Listed below are 10 point defects in crystals that contain sulfur with their gap between filled and empty levels, distance to the site's neighbours and change in volume per atom, all calculated with HSE06 in the unnamed code.

```
crystal       crystal structure                      defect  gap between filled and empty levels (eV)  mean distance to neighbours (Å)  change in volume (%)
CuIrGeS4                   Imma  Al-doped, cell of 28 atoms                                     0.000                           2.3935                -0.107
AlGaCu2S4                 I-42m                      10% Zn                                     0.000                           2.3464                 1.663
Cu3AsS4                  Pmn2_1  Ni-doped, cell of 32 atoms                                     0.000                           2.2166                -1.021
CuSbS2                     Pnma                     6.25% I                                     0.000                           2.6377                 4.188
Ag2HgSiSe2S2                 C2  Cl-doped, cell of 32 atoms                                     0.000                           2.0950                 3.442
Cu2ZnSnS4                   I-4  Ta-doped, cell of 32 atoms                                     0.590                           2.3566                -0.619
PbS                   rock salt                     3.7% Mg                                     0.966                           2.7403                -1.195
CdS                    wurtzite  Te-doped, cell of 48 atoms                                     1.310                           2.8448                 1.462
In2S3                      R-3c                       25% Y                                     2.115                           2.7281                 3.782
GeS2                      I-42d                    12.5% Te                                     2.763                           2.5577                 6.233
```

Splitting the table, the 5 crystals that contain copper average 0.118 eV in gap between filled and empty levels, while the others average 1.431 eV. Gap between filled and empty levels and distance to the site's neighbours tend to rise together here: where the gap between filled and empty levels is larger, the distance to the site's neighbours is usually larger too. Ta-doped Cu2ZnSnS4 and CuSbS2 with 6.25% I run against this tendency: Ta-doped Cu2ZnSnS4 has the larger gap between filled and empty levels of the two (0.590 eV against 0.000 eV), yet its distance to the site's neighbours is smaller (2.3566 Å against 2.6377 Å).